This screening covers 12 point defects in crystals that contain tellurium. For each crystal, the density of states near the Fermi level, outward shift of the neighbours and maximum shift of a host atom were computed at the PBE+D3(BJ) level using VASP.

| crystal | crystal structure | defect | DOS within 0.4 eV of the Fermi level (states/eV per atom) | mean outward shift of neighbours (Å) | max. shift of a host atom (Å) |
|---|---|---|---|---|---|
| Ta2W2Te3Se5 | P3m1 | Te-on-W antisite (next to 6 Se), cell of 36 atoms | 0.429 | 0.216 | 0.29 |
| ZrTiTe2Se2 | P2/m | Zr vacancy, −0.8% biaxial strain in the (001) plane, cell of 23 atoms | 0.374 | -0.068 | 0.28 |
| P4Te3 | R-3m | P-on-Te antisite (site 2 of 2), cell of 28 atoms | 0.268 | -0.200 | 0.36 |
| ZrHfTe2Se2 | Pm | Zr vacancy, cell of 23 atoms | 0.377 | -0.044 | 0.16 |
| Zr2Te3Se | P3m1 | Se vacancy, cell of 23 atoms | 0.446 | 0.049 | 0.05 |
| Cd2AuSbTe5 | P3m1 | Cd-on-Sb antisite, cell of 36 atoms | 0.430 | -0.052 | 0.12 |
| Pt3TeSe5 | Cm | Se vacancy (site 5 of 5), cell of 26 atoms | 0.366 | 0.025 | 0.13 |
| ZrPtTeSe3 | P3m1 | Pt vacancy, cell of 23 atoms | 0.345 | -0.175 | 0.75 |
| Pt4Te3Se4S | P3m1 | Pt vacancy (next to 6 Te), cell of 35 atoms | 0.362 | -0.100 | 0.12 |
| Hf2TeSe2S | P3m1 | Se-on-S antisite, cell of 24 atoms | 0.466 | 0.035 | 0.05 |
| NiTe2 | CdI2 type | Ni vacancy, cell of 26 atoms | 0.549 | 0.103 | 0.11 |
| PtTeSe | P3m1 | Se-on-Te antisite, cell of 27 atoms | 0.327 | -0.020 | 0.04 |

The density of states near the Fermi level of the Ni vacancy in NiTe2 is the highest in this set, at 0.549 states/eV per atom. At the other end, the P-on-Te antisite in P4Te3 has a density of states near the Fermi level of 0.268 states/eV per atom. There is a tendency for outward shift of the neighbours and density of states near the Fermi level to move in the same direction. Crystals with a larger outward shift of the neighbours mostly show a higher density of states near the Fermi level.

The Te-on-W antisite in Ta2W2Te3Se5 and the Se-on-S antisite in Hf2TeSe2S run against this trend. The Te-on-W antisite in Ta2W2Te3Se5 has the larger outward shift of the neighbours (0.216 Å against 0.035 Å). Yet its density of states near the Fermi level is lower, at 0.429 states/eV per atom against 0.466 states/eV per atom. The tendency also fails for the Se vacancy in Pt3TeSe5 compared with the Cd-on-Sb antisite in Cd2AuSbTe5. The outward shift of the neighbours is 0.025 Å for the Se vacancy in Pt3TeSe5 and -0.052 Å for the Cd-on-Sb antisite in Cd2AuSbTe5, so the Se vacancy in Pt3TeSe5 has the larger outward shift of the neighbours. The density of states near the Fermi level is 0.366 states/eV per atom for the Se vacancy in Pt3TeSe5 and 0.430 states/eV per atom for the Cd-on-Sb antisite in Cd2AuSbTe5, so that of the Se vacancy in Pt3TeSe5 is lower.